This table covers 14 crystals that contain niobium. Their density, formation energy and mean nearest-neighbour distance were obtained from calculations with PBEsol in VASP.

| crystal | structure | density (g/cm³) | formation energy (eV/atom) | mean nearest-neighbour distance (Å) |
|---|---|---|---|---|
| Nb4Te3 | R-3m | 8.744 | 0.056 | 2.7837 |
| NbAg5Sn2 | Pmm2 | 9.878 | 0.085 | 2.8634 |
| Hf2NbMoO8 | C222 | 6.983 | −2.889 | 2.0099 |
| Ta4Nb2C2N | P1 | 12.983 | −0.775 | 2.1551 |
| Ti2NbVSi4 | Pmm2 | 5.158 | −0.487 | 2.5494 |
| NaNb4O5F | P4/mmm | 5.843 | −2.383 | 2.1484 |
| NbWCN | P4/mmm | 12.041 | −0.371 | 2.1719 |
| Zr4Nb2CN5 | P-3m1 | 7.650 | −1.530 | 2.2250 |
| ZrTi2NbSi8 | Amm2 | 4.753 | −0.646 | 2.5116 |
| Nb2Mo3 | C2/m | 9.772 | −0.082 | 2.7000 |
| HfNb2C3 | Immm | 9.753 | −0.786 | 2.2407 |
| Nb3Ni4WSi4 | Pm | 8.602 | −0.712 | 2.3826 |
| NbAlPtRu | P4mm | 11.768 | −0.655 | 2.6114 |
| Nb3CN2 | P-3m1 | 8.263 | −1.033 | 2.1900 |

- Among the crystals listed, NbAg5Sn2 has the largest mean nearest-neighbour distance, at 2.8634 Å, and Hf2NbMoO8 the smallest mean nearest-neighbour distance, at 2.0099 Å.
- The formation energy and the mean nearest-neighbour distance tend to rise together in this table.
- NbWCN has a higher formation energy than Nb3Ni4WSi4 (−0.371 eV/atom against −0.712 eV/atom), yet its mean nearest-neighbour distance is smaller, at 2.1719 Å against 2.3826 Å.